### Calculated maximum gap near the Fermi level and maximum atomic spin moment of point defects in crystals that contain oxygen

Using VASP at the LDA level, I obtained the maximum gap near the Fermi level and maximum atomic spin moment for 9 point defects in crystals that contain oxygen, as tabulated below. The structures used here had been relaxed beforehand with PBE, a different method.

| crystal | crystal structure | defect | max. gap near the Fermi level (eV) | max. spin moment of an atom (μB) |
|---|---|---|---|---|
| Li2PdO2 | Immm | 6.25% N | 0.5 | 0.33 |
| AlInCdO4 | R3m | Al vacancy, cell of 27 atoms | 0.8 | 0.41 |
| KNbO3 | Amm2 | O vacancy (6-fold site), cell of 29 atoms | 1.7 | 0.00 |
| Al3InO6 | R3 | Hg-doped, cell of 40 atoms | 2.4 | 0.15 |
| BaO2 | I4/mmm | 25% Cl | 2.8 | 0.42 |
| KBrO3 | R3m | Br interstitial, cell of 46 atoms | 2.9 | 0.41 |
| ZrHfO4 | P-4m2 | Zr vacancy, cell of 23 atoms | 3.4 | 0.54 |
| CsRbCl2O6 | R3m | Se-doped, cell of 30 atoms | 4.1 | 0.19 |
| Na2ScPCO7 | P2_1/m | Ge-doped, cell of 48 atoms | 4.4 | 0.10 |

I find the largest maximum gap near the Fermi level for Ge-doped Na2ScPCO7 and the smallest for Li2PdO2 with 6.25% N, at 4.4 eV and 0.5 eV respectively. I find no clear relation between the maximum atomic spin moment and the maximum gap near the Fermi level in this set.